Point defects in crystals that contain sulfur: gap between filled and empty levels and maximum atomic spin moment

Here are 7 point defects in crystals that contain sulfur, each with its gap between filled and empty levels and maximum atomic spin moment. The numbers come from calculations with revPBE, run in SIESTA. The geometries used here were relaxed in advance with PBEsol.

```
crystal     crystal structure                              defect  gap between filled and empty levels (eV)  max. spin moment of an atom (μB)
ZnGa2S4                   I-4          Co-doped, cell of 35 atoms                                      0.00                               2.4
IrS2                     Pnma           P-doped, cell of 48 atoms                                      0.00                               0.3
Rb3InS3                  C2/m        In vacancy, cell of 27 atoms                                      0.04                               0.4
Al2S3                    R-3c  S-on-Al antisite, cell of 30 atoms                                      0.12                               0.3
LiCrS2                   C2/m          Ni-doped, cell of 32 atoms                                      0.00                               2.8
Cd6Te2SeS3               P3m1          Mn-doped, cell of 36 atoms                                      0.22                               4.5
ZnS                  P4_2/mnm    H interstitial, cell of 33 atoms                                      0.58                               0.4
```

There is no clear link between the maximum atomic spin moment and the gap between filled and empty levels in these crystals.